Below are the mean nearest-neighbour distance, effective electron mass, formation energy and band gap of 14 crystals of space group Pmm2. They come from WC calculations in SIESTA. WC usually underestimates band gaps compared with measurement.

```
crystal      mean nearest-neighbour distance (Å)  electron mass (mₑ)  formation energy (eV/atom)  band gap (eV)
Sr2ScTaO6                                   2.12                0.43                       -3.46          1.251
Sr2LaTaO6                                   2.10                0.50                       -3.20          2.410
BaZr2SnO6                                   2.16                0.73                       -3.12          2.879
ZrHf2Pb3O9                                  2.15                0.30                       -2.67          2.208
ZrSnPb2O6                                   2.13                0.34                       -2.03          2.483
Ca2Zn2SO3                                   2.21                0.29                       -1.90          1.346
CaZnSO                                      2.27                0.35                       -1.62          1.881
TaNb3N4                                     2.21                0.46                       -1.52          0.360
Ca2Zn2S3O                                   2.42                0.27                       -1.51          1.641
CaMgAsI                                     2.72                0.21                       -0.99          1.120
Mg2Zn2Te3Se                                 2.61                0.13                       -0.63          1.378
Zn4TeSe2S                                   2.42                0.10                       -0.56          0.935
Cd4TeS3                                     2.57                0.09                       -0.55          0.455
Zn2Cd2Te3Se                                 2.62                0.07                       -0.35          0.677
```

Band gap and formation energy mostly run in opposite directions. A larger band gap usually comes with a lower formation energy. An exception is ZrSnPb2O6. Its band gap of 2.483 eV is larger than the 1.251 eV of Sr2ScTaO6. Its formation energy of -2.03 eV/atom is higher than the -3.46 eV/atom of Sr2ScTaO6. BaZr2SnO6 has the largest band gap, 2.879 eV. TaNb3N4 has the smallest band gap, 0.360 eV.